The Young's modulus and elastic constant C33 shown here for 17 crystals that contain germanium come from PET-OMAD-S calculations run in UPET.

| crystal | structure | Young's modulus (GPa) | C33 (GPa) |
|---|---|---|---|
| NaGe2 | CdI2 type | 39.7 | 29.3 |
| GePb2C | R3m | 49.0 | 90.3 |
| BaGeF6 | R-3m | 64.9 | 119.0 |
| Ge2Sn | I4_1/amd | 69.2 | 79.2 |
| GeSn2S3 | P-3m1 | 75.2 | 87.9 |
| Si3Ge2Sn3 | R3m | 76.0 | 112.8 |
| Ge3SnSe2S6 | R-3m | 77.6 | 100.8 |
| Si5Ge3Sn2 | R3m | 77.6 | 121.3 |
| GeSn2C | P3m1 | 82.4 | 150.2 |
| ZrSi3Ge3C | P3m1 | 103.8 | 159.0 |
| SiGe11 | P3m1 | 106.8 | 139.1 |
| Ge7C | P3m1 | 107.7 | 166.8 |
| Ir6Si2Ge | P-6 | 112.9 | 333.6 |
| Zn2WGeO6 | R3 | 113.3 | 133.5 |
| WGeC2 | P3m1 | 183.7 | 387.5 |
| HfGeO4 | I4_1/a | 249.9 | 334.3 |
| GeSiC2 | P-4m2 | 371.9 | 337.0 |

The highest elastic constant C33 in the table belongs to WGeC2 (387.5 GPa), the lowest to NaGe2 (29.3 GPa). In most cases, the crystals whose Young's modulus is higher also have a higher elastic constant C33. Not every pair follows this. For Zn2WGeO6, the Young's modulus is higher than for ZrSi3Ge3C (113.3 GPa against 103.8 GPa), but the elastic constant C33 is lower (133.5 GPa against 159.0 GPa). The comparison of Ge2Sn with GePb2C gives one more exception. Here Ge2Sn shows the higher Young's modulus, 69.2 GPa against 49.0 GPa, whereas its elastic constant C33 of 79.2 GPa is lower than the value of 90.3 GPa for GePb2C. A similar Young's modulus does not imply a similar elastic constant C33: Ir6Si2Ge and Zn2WGeO6 have 112.9 GPa and 113.3 GPa, but 333.6 GPa and 133.5 GPa.